### Data: formation energy, density of states near the Fermi level and volume per atom of crystals of three elements

The following 15 crystals of three elements are listed with their formation energy, density of states near the Fermi level and volume per atom, as calculated in CP2K with PBE. Mean atomic mass: from the formula, not from the calculations.

| crystal | formation energy (eV/atom) | mean atomic mass (u) | DOS within 0.2 eV of the Fermi level (states/eV per atom) | volume per atom (Å³) |
|---|---|---|---|---|
| LiIn2Ge (Heusler) | -0.040 | 77.3 | 0.5 | 22.75 |
| ZnSnO2 (P4/mmm) | -0.768 | 54.0 | 0.2 | 14.01 |
| TaNb2P3 (Cm) | -1.019 | 76.6 | 0.2 | 15.97 |
| LaCo2Si (R-3m) | -0.380 | 71.2 | 0.9 | 17.54 |
| Ti3NbAl4 (P4/mmm) | -0.397 | 43.1 | 0.7 | 16.37 |
| HfNb3N4 (Pm-3m) | -1.262 | 64.2 | 0.4 | 10.98 |
| Al3CuPt (I4mm) | -0.413 | 67.9 | 0.3 | 14.66 |
| YGa5Co (P4/mmm) | -0.458 | 70.9 | 0.3 | 17.54 |
| TiSnS4 (Cmmm) | -0.673 | 49.1 | 0.2 | 22.09 |
| TaWN2 (Pmc2_1) | -0.741 | 98.2 | 0.4 | 10.51 |
| TiNbGa6 (C2/m) | -0.340 | 69.9 | 0.3 | 16.10 |
| SrAl2Ga2 (Imm2) | -0.330 | 56.2 | 0.2 | 22.15 |
| Si2Pb3C3 (Amm2) | 1.091 | 89.2 | 0.4 | 21.12 |
| Cd2TeS (R-3m) | -0.364 | 96.1 | 0.3 | 24.75 |
| TiAlNi2 (Heusler) | -0.615 | 48.1 | 0.9 | 12.83 |

Volume per atom ranges from 10.51 Å³ for TaWN2 to 24.75 Å³ for Cd2TeS. Formation energy and volume per atom tend to rise together: where formation energy is higher, volume per atom is mostly larger. Against the tendency: formation energy -0.340 eV/atom for TiNbGa6 and -0.673 eV/atom for TiSnS4, volume per atom 16.10 Å³ and 22.09 Å³. The volume per atom of TiNbGa6 is thus smaller despite its higher formation energy. Likewise, Si2Pb3C3 has a higher formation energy than Cd2TeS (1.091 eV/atom against -0.364 eV/atom) and still a smaller volume per atom (21.12 Å³ against 24.75 Å³).